The table below lists the formation energy, lattice parameter a and net spin moment per atom of 8 crystals of space group Immm that contain gold. I calculated all values with PBE+U in VASP 6.6.1.

```
crystal,formation energy (eV/atom),a (Å),net moment per atom (μB)
GdAuSi2,-0.53,4.358,0.00
Rb2VAuF8,-2.52,5.467,0.17
K2CrAuF8,-2.44,5.389,0.25
LaGd2Al4Au4,-0.68,4.081,1.35
Gd3Ga8Au3,-0.54,4.365,1.54
Gd3Ga8Au2Hg,-0.49,4.335,1.56
Gd3Zn7Au4,-0.50,4.394,1.57
Gd3AuB4,-0.18,3.932,2.76
```

As a rule of thumb, the lattice parameter a and the formation energy pull in opposite directions here: where the lattice parameter a is larger, the formation energy tends to be lower. Gd3Zn7Au4 and LaGd2Al4Au4 break the pattern. With 4.394 Å, Gd3Zn7Au4 has the larger lattice parameter a (against 4.081 Å for LaGd2Al4Au4), while its formation energy of −0.50 eV/atom is higher than the −0.68 eV/atom of LaGd2Al4Au4.